Calculated density, Young's modulus, longitudinal speed of sound and minimum optical phonon frequency are tabulated for 7 crystals that contain indium. Calculations were done with PET-OMAD-S in UPET.

```
crystal      structure  density (g/cm³)  Young's modulus (GPa)  longitudinal speed of sound (km/s)  min. optical phonon at Γ (cm⁻¹)
In3Os         P4_2/mnm            9.977                    148                                 4.3                               53
RbInTe2         I4/mcm            5.369                     23                                 2.2                               34
Ga5InAs5N         P3m1            5.451                     58                                 4.2                               34
Ga3In2Sb3N8         Pm            6.404                     81                                 4.7                               60
YAlIn2N4            Pm            5.721                    130                                 5.9                               84
GaInAsN            R3m            6.066                     46                                 4.0                               58
Lu2ScIn9         P-3m1            8.658                     61                                 3.3                               37
```

A higher longitudinal speed of sound mostly goes with a higher Young's modulus here. The trend is not followed by Ga5InAs5N and Lu2ScIn9. The longitudinal speed of sound of Ga5InAs5N is higher (4.2 km/s, against 3.3 km/s for Lu2ScIn9), while the Young's modulus of Ga5InAs5N, at 58 GPa, is lower than the 61 GPa of Lu2ScIn9. At 148 GPa, the Young's modulus of In3Os is the highest in the table. The lowest is that of RbInTe2, at 23 GPa.